## Crystals of space group P6/mmm and their calculated mean nearest-neighbour distance, density and formation energy

The mean nearest-neighbour distance, density and formation energy of the 14 crystals of space group P6/mmm in the following table are calculated values, obtained with r2SCAN as implemented in the unnamed code.

| crystal | mean nearest-neighbour distance (Å) | density (g/cm³) | formation energy (eV/atom) |
|---|---|---|---|
| MoO3 | 1.896 | 4.017 | -1.9591 |
| WB2 | 1.961 | 13.003 | -0.0495 |
| MgB2 | 2.012 | 2.662 | -0.1812 |
| ThLaIr6B4 | 2.404 | 15.565 | -0.7271 |
| YCu5 | 2.547 | 7.740 | -0.2000 |
| Al3Mo4 | 2.552 | 7.421 | -0.1587 |
| TaSi2 | 2.557 | 9.069 | 0.0743 |
| Nb4Cu3 | 2.564 | 8.777 | 0.0129 |
| ThNi2 | 2.574 | 10.679 | -0.3703 |
| InNi3Sn2 | 2.612 | 8.600 | -0.2409 |
| TiGe2 | 2.642 | 6.537 | -0.0350 |
| CeIr5 | 2.704 | 17.590 | -0.3761 |
| LaCu2 | 2.704 | 7.141 | -0.1995 |
| TbYZn4 | 2.737 | 7.103 | -0.3918 |

Within this set, knowing the density of a crystal says little about its mean nearest-neighbour distance.